**Results for crystals of space group Fmmm: maximum atomic spin moments**

For 11 crystals of space group Fmmm, we calculated the maximum atomic spin moments with r2SCAN, using VASP 6.6.1. The results are collected in the table. The crystal structures were relaxed beforehand with PBE+U, a different method from the one used for these calculations. The mean atomic mass follows from the formula of each crystal, so it is not a calculated result.

<table>
<tr><th>crystal</th><th>max. spin moment of an atom (μB)</th><th>mean atomic mass (u)</th></tr>
<tr><td>Ba4Co2Sb2O9</td><td>2.22</td><td>62.04</td></tr>
<tr><td>V4Fe2O13</td><td>3.75</td><td>27.55</td></tr>
<tr><td>Ca2CdCo3O6</td><td>2.60</td><td>38.78</td></tr>
<tr><td>Cs3Co2F7</td><td>2.74</td><td>54.13</td></tr>
<tr><td>Ba2Sc2CoO6</td><td>2.33</td><td>47.23</td></tr>
<tr><td>KNa2Co2F7</td><td>2.72</td><td>27.99</td></tr>
<tr><td>CsNa2Co2F7</td><td>2.73</td><td>35.81</td></tr>
<tr><td>Cs2KCo2F7</td><td>2.73</td><td>46.31</td></tr>
<tr><td>RbNa2Co2F7</td><td>2.72</td><td>31.86</td></tr>
<tr><td>Sr2GaFeO5</td><td>4.00</td><td>42.31</td></tr>
<tr><td>Na2TiCr2O7</td><td>2.27</td><td>25.82</td></tr>
</table>

The mean atomic mass does not follow the maximum atomic spin moment in any clear way here.